# Computed density of states near the Fermi level and Fermi velocity for a set of crystals of two elements

For 14 crystals of two elements, we report the density of states near the Fermi level and Fermi velocity as obtained from calculations with LDA, run in Elk. Structural relaxation was done in a separate, earlier step with r2SCAN, and the values here were computed on the resulting structures. The mean atomic mass is included for reference and comes from the formula, not from the calculations.

```
crystal            mean atomic mass (u)  DOS within 0.2 eV of the Fermi level (states/eV per atom)  mean Fermi velocity (×10⁵ m/s)
CuAu2 (I4/mmm)                      152                                                      0.309                            10.3
TaC (rock salt)                      96                                                      0.313                             9.6
GaSe (P6_3/mmc)                      74                                                      0.401                             6.7
TaAl3 (Cmmm)                         65                                                      0.495                             5.5
HfBe2 (P6/mmm)                       66                                                      0.558                             4.7
NbS (WC type)                        62                                                      0.625                             5.6
WAs (I4_1md)                        129                                                      0.650                             4.0
AsTe2 (CdI2 type)                   110                                                      0.657                             9.4
NiSe (P4_2/mmc)                      69                                                      0.707                             1.9
Nb3Mo (Fm-3m)                        94                                                      1.092                             5.7
Nb3W (Fm-3m)                        116                                                      1.099                             5.9
TiMo (R-3m)                          72                                                      1.277                             4.1
NbW3 (Cu3Au type)                   161                                                      1.450                             3.5
Ba3Sb (Fm-3m)                       133                                                      1.523                             3.1
```

- The density of states near the Fermi level is highest for Ba3Sb, with 1.523 states/eV per atom, and lowest for CuAu2, with 0.309 states/eV per atom.
- As a rule, though not without exceptions, the crystals whose Fermi velocity is higher are those whose density of states near the Fermi level is lower.
- An example that runs the other way is AsTe2, whose Fermi velocity of 9.4 ×10⁵ m/s is higher than the 5.5 ×10⁵ m/s of TaAl3, while its density of states near the Fermi level, 0.657 states/eV per atom, is higher than the 0.495 states/eV per atom found for TaAl3.
- The same kind of departure appears when Nb3W is compared with HfBe2. The Fermi velocity of Nb3W is higher, at 5.9 ×10⁵ m/s versus 4.7 ×10⁵ m/s, while its density of states near the Fermi level is higher, at 1.099 states/eV per atom versus 0.558 states/eV per atom.
- For the 4 crystals that contain niobium, the mean density of states near the Fermi level comes to 1.067 states/eV per atom, against 0.689 states/eV per atom for the other entries.